Calculations with LDA, performed in FLEUR, yield the density of states near the Fermi level and net spin moment per atom of the 9 crystals that contain iron listed below. All calculations use structures relaxed beforehand with PBE.

```
crystal            DOS within 0.2 eV of the Fermi level (states/eV per atom)  net moment per atom (μB)
MnFeNi6 (P4/mmm)                                                        0.86                       1.2
Fe2Co3Ni3 (Pmmm)                                                        0.93                       1.5
Cr3Fe3Sn2 (P-6m2)                                                       0.93                       0.8
FeCo (C2/m)                                                             1.06                       2.1
Fe3Co3Pt2 (P-4m2)                                                       1.10                       1.7
MnFeNi2 (P4/mmm)                                                        1.23                       1.7
Fe2Ni3Au3 (P-4m2)                                                       1.33                       1.0
MnFe2 (Cmmm)                                                            1.33                       1.6
FeSi (rock salt)                                                        1.53                       0.5
```

With respect to the density of states near the Fermi level, the extremes are FeSi at 1.53 states/eV per atom and MnFeNi6 at 0.86 states/eV per atom. Within this table, the net spin moment per atom and the density of states near the Fermi level show no clear relation.